### Surface energy and work function across films that contain silicon

What follows are the calculated surface energy and work function of 10 films that contain silicon. The method was PBEsol, and the program was Quantum ESPRESSO.

```
crystal         crystal structure    film  surface energy (J/m²)  work function (eV)
TaSiC2(11-20)                P3m1   8.0 Å                  2.093                4.14
TiVSi4(110)                  F222   4.0 Å                  2.108                4.03
Pd2SiGe(010)               Pmc2_1   6.2 Å                  1.762                4.37
YNi2Si2(100)               I4/mmm   5.9 Å                  2.025                4.24
Hf2Si3Ge(100)                  C2   6.6 Å                  1.934                4.14
Mn2RuSi(110)                F-43m   4.0 Å                  2.800                4.67
W2MoSiGe5(001)                 C2  20.2 Å                  1.365                4.46
CoIrSi2(100)                 P2_1  13.7 Å                  2.543                4.86
Si5Ge4C(100)                 Imm2   7.5 Å                  1.131                4.77
Co2SiGe(100)                 P2_1   8.9 Å                  1.761                4.60
```

At the top of the surface energy scale sits Mn2RuSi(110), with 2.800 J/m². At the bottom sits Si5Ge4C(100), with 1.131 J/m². There is no clear link between the work function and the surface energy in these crystals. Among the crystals, 5 contain germanium. Their mean surface energy is 1.591 J/m², compared with 2.314 J/m² for the others.